Mean nearest-neighbour distance and band gap for crystals that contain potassium

Below are mean nearest-neighbour distance and band gap for 14 crystals that contain potassium. The values were computed with r2SCAN, using VASP. Mean atomic mass is fixed by the formula and is not a calculated quantity.

| crystal | structure | mean atomic mass (u) | mean nearest-neighbour distance (Å) | band gap (eV) |
|---|---|---|---|---|
| K2ICl | P4/mmm | 60 | 3.381 | 4.902 |
| KSeCN | Pbcm | 36 | 1.778 | 4.053 |
| K2AgI3 | P-3m1 | 94 | 3.319 | 3.060 |
| Rb2KNb3O9 | P3m1 | 42 | 2.068 | 2.904 |
| K3Cu3As2 | R-3m | 57 | 2.752 | 1.474 |
| K4Br2O | I4/mmm | 47 | 2.781 | 1.386 |
| Rb2KBi | F-43m | 105 | 3.832 | 0.691 |
| K2AgSbI6 | Fm-3m | 107 | 3.222 | 0.538 |
| KInTeS | Pmm2 | 78 | 2.730 | 0.229 |
| KPb | P4/mmm | 123 | 3.466 | 0.000 |
| KScPb2Se6 | Amm2 | 97 | 2.759 | 0.000 |
| K2TiWO6 | P4/mmm | 41 | 2.082 | 0.000 |
| CsKAgAuCl6 | F-43m | 69 | 2.749 | 0.000 |
| K3TaBi2O9 | P4/mmm | 57 | 2.208 | 0.000 |

The mean nearest-neighbour distance of Rb2KBi, 3.832 Å, is the largest in the table. That of KSeCN, 1.778 Å, is the smallest. As a tendency, mean nearest-neighbour distance is larger in crystals whose mean atomic mass is higher. Compare KInTeS and K4Br2O: mean atomic mass 78 u against 47 u, mean nearest-neighbour distance 2.730 Å against 2.781 Å. Here the higher mean atomic mass comes with a mean nearest-neighbour distance that is smaller.